The table below gives the mean nearest-neighbour distance, bulk modulus and Young's modulus of 10 crystals of space group Cmme. I calculated all values with MACE-MPA-0 in MACE 0.3.16.

```json
[
  {"crystal": "Zn3AsP", "mean nearest-neighbour distance (Å)": 2.49, "bulk modulus (GPa)": 69.91, "Young's modulus (GPa)": 45},
  {"crystal": "NaAuO", "mean nearest-neighbour distance (Å)": 2.10, "bulk modulus (GPa)": 33.89, "Young's modulus (GPa)": 15},
  {"crystal": "Al2CoCu", "mean nearest-neighbour distance (Å)": 2.49, "bulk modulus (GPa)": 153.11, "Young's modulus (GPa)": 208},
  {"crystal": "FeCoNiW", "mean nearest-neighbour distance (Å)": 2.52, "bulk modulus (GPa)": 244.42, "Young's modulus (GPa)": 341},
  {"crystal": "TaNbW4", "mean nearest-neighbour distance (Å)": 2.75, "bulk modulus (GPa)": 319.91, "Young's modulus (GPa)": 308},
  {"crystal": "InCu3O2", "mean nearest-neighbour distance (Å)": 1.94, "bulk modulus (GPa)": 68.50, "Young's modulus (GPa)": 21},
  {"crystal": "LiCuO", "mean nearest-neighbour distance (Å)": 1.85, "bulk modulus (GPa)": 71.04, "Young's modulus (GPa)": 41},
  {"crystal": "RuMoSi4", "mean nearest-neighbour distance (Å)": 2.55, "bulk modulus (GPa)": 208.91, "Young's modulus (GPa)": 273},
  {"crystal": "HfCoNiSi2", "mean nearest-neighbour distance (Å)": 2.38, "bulk modulus (GPa)": 171.59, "Young's modulus (GPa)": 220},
  {"crystal": "Cd3AsP", "mean nearest-neighbour distance (Å)": 2.72, "bulk modulus (GPa)": 49.38, "Young's modulus (GPa)": 43}
]
```

- As a tendency, the Young's modulus and the mean nearest-neighbour distance rise together: the crystals whose Young's modulus is higher are mostly those whose mean nearest-neighbour distance is larger.
- Compared with Cd3AsP, HfCoNiSi2 has a higher Young's modulus, 220 GPa against 43 GPa. Its mean nearest-neighbour distance, however, is smaller: 2.38 Å for HfCoNiSi2 and 2.72 Å for Cd3AsP.
- Another case I found runs against the trend as well. For LiCuO the Young's modulus is 41 GPa and for NaAuO it is 15 GPa, so LiCuO has the higher Young's modulus. Even so, the mean nearest-neighbour distance of LiCuO, 1.85 Å, is smaller than that of NaAuO, 2.10 Å.
- The mean nearest-neighbour distance ranges from 1.85 Å for LiCuO to 2.75 Å for TaNbW4.